Shown below are 11 crystals that contain nickel with their degree of spin polarisation near the Fermi level, volume per atom and density of states near the Fermi level. All values were calculated with PBEsol using VASP.

```
crystal             degree of spin polarisation (%)  volume per atom (Å³)  DOS within 0.2 eV of the Fermi level (states/eV per atom)
Mn4Ga5Ni (P4/mmm)                                27                  12.6                                                      0.480
MnNiP2 (P-3m1)                                   11                  12.2                                                      0.496
NiCu2Pt (F-43m)                                  39                  12.2                                                      0.982
Co5Ni4Pt (P3m1)                                  69                  11.1                                                      1.048
InNi3Pd3Sn (Pmm2)                                44                  15.4                                                      1.138
Co3Ni2Cu3 (Pmm2)                                 70                  10.7                                                      1.177
Co2Ni2PdPt3 (P4mm)                               59                  12.8                                                      1.279
CoNi2Ru (P-6m2)                                  36                  11.3                                                      1.382
Ni4Rh (R-3m)                                     56                  11.2                                                      1.663
TbYNi4 (F-43m)                                   72                  14.6                                                      1.720
Ni6PdPt (Pmm2)                                   79                  11.6                                                      1.830
```

On the whole, the density of states near the Fermi level and the degree of spin polarisation near the Fermi level rise together: where the density of states near the Fermi level is higher, the degree of spin polarisation near the Fermi level is mostly higher too. One counterexample is CoNi2Ru, whose density of states near the Fermi level of 1.382 states/eV per atom is higher than that of Co5Ni4Pt (1.048 states/eV per atom), although its degree of spin polarisation near the Fermi level, 36 %, is lower than the 69 % of Co5Ni4Pt. The degree of spin polarisation near the Fermi level ranges from 11 % for MnNiP2 to 79 % for Ni6PdPt.